For each of 8 films that contain aluminium, the following table gives the electron affinity, minimum direct gap and ionisation energy as calculated with SCAN in GPAW. All crystal structures were relaxed beforehand with PBE.

| crystal | crystal structure | film | electron affinity (eV) | minimum direct gap (eV) | ionisation energy (eV) |
|---|---|---|---|---|---|
| AlN(0001) | P6_3/mmc | 18.8 Å | 1.65 | 3.63 | 5.282 |
| AlGa2As2P(11-20) | P3m1 | 6.0 Å | 4.90 | 0.82 | 5.504 |
| Al3GaAs3P(010) | Cm | 10.0 Å | 4.45 | 1.45 | 5.580 |
| Ga3AlAs4(010) | Cm | 6.1 Å | 4.48 | 1.12 | 5.585 |
| AlAs(110) | zinc blende | 10.1 Å | 4.51 | 1.56 | 5.596 |
| Al2Ga3AsP4(100) | Imm2 | 7.9 Å | 4.10 | 1.62 | 5.720 |
| Al6As5P(10-10) | P31m | 6.0 Å | 4.47 | 1.58 | 5.745 |
| Al3As2P(11-20) | P3m1 | 8.0 Å | 4.24 | 1.70 | 5.755 |

Across the table, the minimum direct gap ranges from 0.82 eV for AlGa2As2P(11-20) to 3.63 eV for AlN(0001). Moving to entries with a larger minimum direct gap, one usually finds that the electron affinity is smaller. An exception is AlAs(110): its minimum direct gap (1.56 eV) is larger than that of Al3GaAs3P(010) (1.45 eV), yet its electron affinity, 4.51 eV, is larger than that of Al3GaAs3P(010) (4.45 eV). A mean minimum direct gap of 1.25 eV is found for the 4 entries that contain gallium, while the remaining entries give 2.12 eV.